Density, density of states near the Fermi level and volume per atom across a set of crystals of space group Cmcm

The table below gives the density, density of states near the Fermi level and volume per atom of 14 crystals of space group Cmcm, calculated with PBEsol in VASP.

```
crystal   density (g/cm³)  DOS within 0.2 eV of the Fermi level (states/eV per atom)  volume per atom (Å³)
MgMoO3               5.73                                                        0.6                 9.757
WB                  15.71                                                        0.4                10.285
AlWB                10.67                                                        0.2                11.500
AlCoRu               8.28                                                        0.9                12.504
Rh2W                15.29                                                        0.8                14.105
WSiGe               11.13                                                        0.2                14.152
Ti3Ru                6.72                                                        1.0                15.121
Pt3Ge2              15.18                                                        0.4                15.982
Ga                   6.47                                                        0.4                17.895
AlAs                 4.68                                                        0.4                18.075
LaCoGe2              7.64                                                        0.6                18.653
Li2RuSb2             5.69                                                        0.5                20.933
CaAg                 4.74                                                        0.6                25.893
CsSi                 3.68                                                        0.6                36.328
```

Compare density and volume per atom and you find that the higher the density, the smaller the volume per atom, in most but not all cases. The tendency does not hold everywhere. Take Pt3Ge2 and MgMoO3: Pt3Ge2 has the higher density, 15.18 g/cm³ against 5.73 g/cm³, but its volume per atom of 15.982 Å³ is larger than the 9.757 Å³ of MgMoO3.

Although the atoms of Pt3Ge2 take up more room than those of MgMoO3, Pt3Ge2 is the denser of the two. This comes from the mean atomic mass: 146 u for Pt3Ge2 against 34 u for MgMoO3. Since density is mass per volume, the larger mass outweighs the larger volume. If we sort the table by density, WB comes out on top with 15.71 g/cm³ and CsSi at the bottom with 3.68 g/cm³.